# Crystals of three elements and their calculated density and mean nearest-neighbour distance

The density and mean nearest-neighbour distance given here for 8 crystals of three elements were obtained by calculation, with PET-OMAD-S as the method and UPET as the code. The mean atomic mass listed here is derived from the formula, not computed by the workflow.

```
crystal,mean atomic mass (u),density (g/cm³),mean nearest-neighbour distance (Å)
SrCaPb6 (P4/mmm),171,9.65,3.4280
Cd2TeSe (P3m1),108,5.75,2.6809
Na2InPb (P6_3/mmc),92,5.10,3.1716
La2AlAs3 (P-6m2),88,5.75,2.9006
VCu3Se4 (P-43m),70,5.53,2.3566
W3MoO12 (Cm),52,6.25,1.7914
Sc3GaO6 (R3),30,4.51,2.0059
V2ZnO6 (C2/m),29,4.46,1.7392
```

The largest mean nearest-neighbour distance in this set belongs to SrCaPb6 (3.4280 Å), and the smallest mean nearest-neighbour distance belongs to V2ZnO6 (1.7392 Å). The two properties tend to move together: where the mean atomic mass is higher, the mean nearest-neighbour distance is usually larger too. The comparison between Cd2TeSe and Na2InPb departs from this pattern, since Cd2TeSe has the higher mean atomic mass, 108 u against 92 u, while its mean nearest-neighbour distance is smaller, 2.6809 Å against 3.1716 Å.